**Films with (001) faces: surface energy and density of states near the Fermi level**

For 10 films with (001) faces, the surface energy and density of states near the Fermi level were computed at the PBE level in FLEUR MaX-R8.1 and are listed here.

| crystal | crystal structure | film | surface energy (J/m²) | DOS within 0.2 eV of the Fermi level (states/eV per atom) |
|---|---|---|---|---|
| In(001) | bcc | 11.5 Å | 0.389 | 0.54 |
| AuSn4(001) | Ccce | 13.1 Å | 0.443 | 0.52 |
| Zr(001) | fcc | 9.1 Å | 1.415 | 1.97 |
| Cu(001) | fcc | 7.2 Å | 1.491 | 0.36 |
| Pd(001) | fcc | 13.8 Å | 1.527 | 2.26 |
| AlNi(001) | P2_13 | 6.9 Å | 1.777 | 0.50 |
| Rh(001) | fcc | 5.7 Å | 2.355 | 1.59 |
| Fe4Ni(001) | I4/mmm | 21.3 Å | 2.469 | 1.03 |
| Ta(001) | bcc | 16.6 Å | 2.497 | 1.14 |
| Fe(001) | bcc | 14.2 Å | 2.582 | 1.11 |

The density of states near the Fermi level did not follow the surface energy in any clear way here. The density of states near the Fermi level was highest for Pd(001) (2.26 states/eV per atom) and lowest for Cu(001) (0.36 states/eV per atom).